The density and lattice parameter a of 13 crystals of space group P3m1 that contain tin were obtained from SCAN calculations performed with VASP 6.6.1 and are collected in the table. The column for the mean atomic mass is given by the formula and does not depend on the calculations.

```
crystal   density (g/cm³)  mean atomic mass (u)  a (Å)
Si4SnC5               4.2                  29.1  3.173
Si2Sn                 4.0                  58.3  4.103
SrAlSnH               4.3                  58.6  4.492
Si2Ge5Sn              4.8                  67.3  4.034
MgSnAs2               4.4                  73.2  4.277
Ge2Sn5C3              6.1                  77.5  3.600
Ge3Sn                 5.4                  84.1  4.162
GeSn                  5.5                  95.7  4.317
SiSn3                 5.1                  96.1  4.422
CuAg2Sn               9.3                  99.5  3.064
SiSn7                 5.4                 107.4  4.533
NiAuPdSn             11.3                 120.2  3.999
Ag2AuSn              11.5                 132.9  3.052
```

Among the crystals listed, the density is highest for Ag2AuSn, at 11.5 g/cm³, and lowest for Si2Sn, at 4.0 g/cm³. Crystals with a higher mean atomic mass tend to have a higher density as well. A departure from this tendency is seen for SiSn3 and Ge2Sn5C3. Although the mean atomic mass of SiSn3 (96.1 u) is higher than that of Ge2Sn5C3 (77.5 u), its density is lower, at 5.1 g/cm³ against 6.1 g/cm³. That SiSn3 is less dense than Ge2Sn5C3 while having heavier atoms is accounted for by the volume per atom alone. It is 31.03 Å³ for SiSn3 and 21.05 Å³ for Ge2Sn5C3, and density is the mean atomic mass divided by this volume. When the crystals are divided according to whether they contain silicon, mean densities of 4.7 g/cm³ (for the 5 that do) and 7.2 g/cm³ (for the others) are found.